### Computed bulk modulus and longitudinal speed of sound for a set of crystals of four elements

Listed below are 19 crystals of four elements with their bulk modulus and longitudinal speed of sound. All values were computed with GFN1-xTB using tblite.

| crystal | structure | bulk modulus (GPa) | longitudinal speed of sound (km/s) |
|---|---|---|---|
| Si5GeSnC3 | Cm | 111.71 | 6.795 |
| AlGaIn2P4 | P3m1 | 70.15 | 5.311 |
| B6As2PN3 | P31m | 218.28 | 9.826 |
| Nb2Mo2SeS5 | Pm | 70.79 | 4.720 |
| Al7InAs3P5 | Cm | 66.24 | 5.789 |
| AlGa3SbAs3 | Amm2 | 57.85 | 4.326 |
| Sc2Ga5InN8 | P-42m | 97.44 | 5.109 |
| AlGaInP3 | P3m1 | 70.40 | 5.555 |
| AlGa7Sb2As6 | R3 | 56.12 | 4.174 |
| Al4GaInAs6 | C222 | 63.64 | 4.559 |
| Al4SbAsP2 | Pmm2 | 69.05 | 5.579 |
| Al3Ga2InP6 | P31m | 70.71 | 6.060 |
| Ga3InAsN3 | P3m1 | 78.38 | 4.620 |
| Al6GaBP8 | P1 | 74.29 | 7.100 |
| Al6GaAs6P | Cm | 65.78 | 5.227 |
| Al3Ga3SbAs5 | P3m1 | 60.65 | 4.465 |
| Al3GaSbAs3 | R3m | 50.35 | 4.322 |
| HfTi3CN3 | P4mm | 225.56 | 6.930 |
| Al2Ga2SbP3 | Amm2 | 68.71 | 5.531 |

Crystals with a higher longitudinal speed of sound tend to have a higher bulk modulus. An exception is Al7InAs3P5: its longitudinal speed of sound is higher than that of Ga3InAsN3 (5.789 km/s against 4.620 km/s), yet its bulk modulus is lower (66.24 GPa against 78.38 GPa).

Another exception concerns Al4SbAsP2 and Sc2Ga5InN8. Although Al4SbAsP2 has a higher longitudinal speed of sound than Sc2Ga5InN8 (5.579 km/s against 5.109 km/s), its bulk modulus is lower: 69.05 GPa against 97.44 GPa. The bulk modulus ranges from 50.35 GPa for Al3GaSbAs3 to 225.56 GPa for HfTi3CN3. Si5GeSnC3 (longitudinal speed of sound 6.795 km/s) and HfTi3CN3 (longitudinal speed of sound 6.930 km/s) are nearly equal in longitudinal speed of sound but not in bulk modulus, which is 111.71 GPa for Si5GeSnC3 and 225.56 GPa for HfTi3CN3. Within the table, the 4 crystals that contain nitrogen show a mean bulk modulus of 154.91 GPa, compared with 68.43 GPa for those that do not.